This table gives the minimum direct gaps of 12 crystals that contain zinc. The values come from r2SCAN calculations run in the unnamed plane-wave code. Atomic positions and cells were relaxed beforehand with PBE. The mean atomic mass was taken from the formula, not from the calculations.

```
crystal,structure,minimum direct gap (eV),mean atomic mass (u)
Zn3As2,P4_2/nmc,0.191,69.20
K4ZnSeC,R3m,0.290,44.68
MgZn4CdO6,P3m1,0.760,41.19
Zn2Cd2Te3Se,R3m,0.886,102.17
MgZn3Cd2O6,C2,0.953,45.10
ZnCdTeSe,R3m,1.092,96.09
MgZn4CdO6,Cm,1.223,41.19
ZnCdGe2O4,Cm,1.659,48.38
Mg3Zn4CdO8,Pm,1.677,35.93
Mg2ZnGeO4,Amm2,2.190,31.33
MgZnO2,Cm,2.371,30.42
Ca3Zn2O5,R-3m,3.362,33.10
```

The minimum direct gap mostly falls as the mean atomic mass rises. Crystals with a higher mean atomic mass usually show a smaller minimum direct gap. Against the trend, the minimum direct gap of ZnCdTeSe is larger than that of K4ZnSeC, at 1.092 eV against 0.290 eV. This holds although the mean atomic mass of ZnCdTeSe is higher, at 96.09 u against 44.68 u. Among these crystals, the minimum direct gap is largest for Ca3Zn2O5 (3.362 eV). It is smallest for Zn3As2 (0.191 eV).